Calculated net spin moment per atom and formation energy for crystals that contain antimony

The net spin moment per atom and formation energy given below for 13 crystals that contain antimony come from calculations with r2SCAN in GPAW 26.7.0. The column of mean atomic masses is derived from the formulas, not from the calculations. Some of these crystals exist only on paper, and calculations like these do not show which of them can be made.

\begin{tabular}{lrrrr}
\hline
crystal & structure & mean atomic mass (u) & net moment per atom (μB) & formation energy (eV/atom) \\
\hline
Mn3Fe3SbP2 & P-6 & 57 & 1.5 & -0.2901 \\
LiFeSb & P4/nmm & 62 & 0.9 & -0.2531 \\
SrMnSbF & P4/nmm & 71 & 0.0 & -2.0633 \\
MnAlSbS & R3m & 59 & 1.2 & -0.6190 \\
Ti2FeCoSb2 & R3m & 76 & 0.2 & -0.5029 \\
Mn4Co8Pb3Sb & Pm-3m & 90 & 1.4 & 0.0741 \\
MnPbSbF & P4/nmm & 101 & 0.0 & -1.0194 \\
Mn2Sb & P4/nmm & 77 & 2.5 & -0.1180 \\
CaFeSbF & P4/nmm & 59 & 0.7 & -1.7673 \\
Mn4Co8PbSb3 & Pm-3m & 79 & 1.4 & -0.1036 \\
CaMnSbF & P4/nmm & 59 & 0.0 & -1.9833 \\
CrSbO4 & Cmcm & 40 & 0.5 & -1.6937 \\
FeSbO3 & R3m & 45 & 0.0 & -1.4619 \\
\hline
\end{tabular}

Averaged over the 4 crystals that contain fluorine, the net spin moment per atom is 0.2 μB, whereas the remaining crystals average 1.1 μB. On the whole, crystals with a larger net spin moment per atom also tend to have a higher formation energy, although the trend is not without exceptions. CaFeSbF and MnPbSbF go against this tendency: with a net spin moment per atom of 0.7 μB, CaFeSbF exceeds MnPbSbF (0.0 μB) in this respect, yet its formation energy, -1.7673 eV/atom, is lower than that of MnPbSbF, -1.0194 eV/atom.